# Table of ionisation energy and minimum direct gap for films that contain indium

For 14 films that contain indium, the ionisation energy and minimum direct gap were calculated at the WC level using SIESTA. The results are collected in the following table. Before the calculations, each structure was relaxed using r2SCAN.

| crystal | crystal structure | film | ionisation energy (eV) | minimum direct gap (eV) |
|---|---|---|---|---|
| Sc4InN5(110) | I4/mmm | 6.8 Å | 3.632 | 0.937 |
| GaIn4As5(100) | I-4 | 14.2 Å | 4.516 | 0.835 |
| In3SbAsP(010) | Cm | 8.9 Å | 4.811 | 1.068 |
| AlIn2SbAs2(100) | Imm2 | 6.4 Å | 4.832 | 0.647 |
| AlGaInAs3(010) | Imm2 | 8.2 Å | 4.985 | 1.272 |
| In3As2P(100) | Imm2 | 8.5 Å | 4.986 | 1.081 |
| In2AsP(11-20) | R3m | 6.3 Å | 5.003 | 0.855 |
| In5Sb2AsP2(11-20) | R3m | 4.4 Å | 5.067 | 1.736 |
| Al3GaIn2As3P3(010) | Cm | 18.2 Å | 5.104 | 1.331 |
| In5As4P(11-20) | R3m | 4.3 Å | 5.174 | 1.863 |
| Ga2In3As5(11-20) | R3m | 4.2 Å | 5.192 | 1.878 |
| ZnIn4P4S(11-20) | R3m | 8.2 Å | 5.247 | 1.403 |
| AlInO3(11-20) | R3c | 10.3 Å | 6.588 | 1.841 |
| GaInO3(11-20) | R3c | 7.9 Å | 6.844 | 1.375 |

As a rule, though not without exception, a crystal with a larger minimum direct gap also has a higher ionisation energy. The trend does not hold for every pair. In5As4P(11-20) has the larger minimum direct gap (1.863 eV against 1.375 eV), yet its ionisation energy is lower than that of GaInO3(11-20) (5.174 eV against 6.844 eV). In5As4P(11-20) and AlInO3(11-20) have nearly the same minimum direct gap, 1.863 eV and 1.841 eV, but clearly different ionisation energies: 5.174 eV and 6.588 eV.